**Calculated formation energy, mean nearest-neighbour distance and density for crystals of space group C2/m that contain selenium**

The formation energy, mean nearest-neighbour distance and density in this table come from PBEsol calculations in GPAW and cover 14 crystals of space group C2/m that contain selenium. The mean atomic mass is not a calculated result. It follows from the formula.

```
crystal       formation energy (eV/atom)  mean atomic mass (u)  mean nearest-neighbour distance (Å)  density (g/cm³)
Hg4Te2SeS                          -0.08                146.07                                2.838              9.9
Pt3Se4S2                           -0.41                107.25                                2.448              9.3
TaPt2Te2Se4                        -0.32                126.91                                2.582              9.0
Pb5TeSe4                           -0.49                147.95                                3.049              8.4
Pb4Te2SeS                          -0.44                149.38                                3.044              8.3
Cd2Pb3Te2Se3                       -0.41                133.85                                2.880              8.0
Tl2BiSbSe4                         -0.37                131.92                                2.962              7.8
Nb5Se2S2                           -0.91                 76.29                                2.524              7.3
Cd4Te2SeS                          -0.35                101.98                                2.806              7.1
Cd4TeSe2S                          -0.42                 95.91                                2.755              7.0
Ge3Sb2Te3Se3                       -0.12                 98.28                                2.793              6.2
Ge5TeSe4                           -0.21                 80.66                                2.772              6.0
Ge3SnSe4                           -0.29                 81.56                                2.762              6.0
Ge7Se5S2                           -0.26                 69.10                                2.713              5.5
```

Of all entries, Pb5TeSe4 has the largest mean nearest-neighbour distance, at 3.049 Å, and Pt3Se4S2 has the smallest, at 2.448 Å. Crystals with a larger mean nearest-neighbour distance mostly have a higher mean atomic mass as well, though not in every case. Ge5TeSe4 does not fit the trend. Compared with Pt3Se4S2, its mean nearest-neighbour distance is larger (2.772 Å against 2.448 Å), while its mean atomic mass is lower (80.66 u against 107.25 u).